**Formation energy, band gap, density and lattice parameter a for a set of crystals of space group Pm-3m**

For 11 crystals of space group Pm-3m, the formation energy, band gap, density and lattice parameter a were calculated with LDA, using ABINIT, and the results are collected in the following table. Volumes calculated with LDA tend to be slightly smaller than measured ones, so the densities are correspondingly a little too high.

| crystal | formation energy (eV/atom) | band gap (eV) | density (g/cm³) | a (Å) |
|---|---|---|---|---|
| Hf3PbB | −0.3072 | 0.00 | 13.6 | 4.52 |
| Mg3PbB | 0.1671 | 0.00 | 5.0 | 4.58 |
| Sr3ZnO4 | −2.5286 | 0.00 | 5.5 | 4.91 |
| Sc3PbB | −0.5769 | 0.00 | 6.1 | 4.58 |
| Ni3PtSi8 | −0.4549 | 0.00 | 6.1 | 5.45 |
| Ti3PbB | −0.3985 | 0.00 | 7.8 | 4.26 |
| Sr4Te3O | −1.7342 | 1.32 | 5.0 | 6.30 |
| Ba4S3O | −2.2221 | 1.41 | 4.8 | 6.13 |
| Ba4SO3 | −2.4533 | 1.71 | 5.6 | 5.73 |
| Sr4TeO3 | −2.1369 | 2.02 | 4.9 | 5.62 |
| Mg3ZnO4 | −2.7033 | 2.54 | 4.6 | 4.17 |

The table shows a broad inverse tendency: where the formation energy is higher, the band gap is usually smaller. Sr4Te3O departs from this trend. Its formation energy is higher than that of Sr3ZnO4 (−1.7342 eV/atom against −2.5286 eV/atom), yet its band gap is larger (1.32 eV against 0.00 eV). The mean formation energy is −2.2964 eV/atom among the 6 crystals that contain oxygen and −0.3141 eV/atom among those that do not. Of the crystals listed, Mg3PbB has the highest formation energy, at 0.1671 eV/atom, and Mg3ZnO4 the lowest formation energy, at −2.7033 eV/atom.